Calculated elastic constant C33, elastic constant C13 and volume per atom of crystals that contain lead

The table below gives the elastic constant C33, elastic constant C13 and volume per atom of 12 crystals that contain lead, all calculated with MACE-MPA-0 in MACE.

```
crystal        structure  C33 (GPa)  C13 (GPa)  volume per atom (Å³)
GePb4               R-3m       40.3       24.8                 38.13
CdPbTe2             P3m1       43.6       22.3                 42.49
GeSn2Pb2             R3m       46.9       25.8                 35.65
ZnPbCl6              R-3       50.6       16.2                 26.20
Si2Ge3Pb           I-4m2       66.1       41.4                 24.65
ZnPb6Se7            R-3m       71.4       38.0                 28.38
ZnPbTe2             R-3m       73.4       34.7                 29.19
SrPbO3              P3m1       97.4       45.2                 15.56
HfTiPb2O6           P4mm      104.1       80.4                 13.97
Ru2Pb2O5          P4/mmm      149.4      113.2                 13.93
TaNbAl2Pb4O12     I4/mmm      247.9      114.4                 12.76
GePbO4            I4_1md      372.0      117.4                 12.26
```

On the whole, the volume per atom is smaller where the elastic constant C33 is higher. The tendency does not hold for ZnPbTe2 and ZnPbCl6. With an elastic constant C33 of 73.4 GPa, ZnPbTe2 exceeds ZnPbCl6 (50.6 GPa), while its volume per atom of 29.19 Å³ is larger than the 26.20 Å³ of ZnPbCl6.

Averaged over the 5 crystals that contain oxygen, the elastic constant C33 is 194.2 GPa. The remaining crystals average 56.0 GPa. No crystal in the table exceeds the elastic constant C33 of GePbO4, which is 372.0 GPa, and none falls below that of GePb4, which is 40.3 GPa.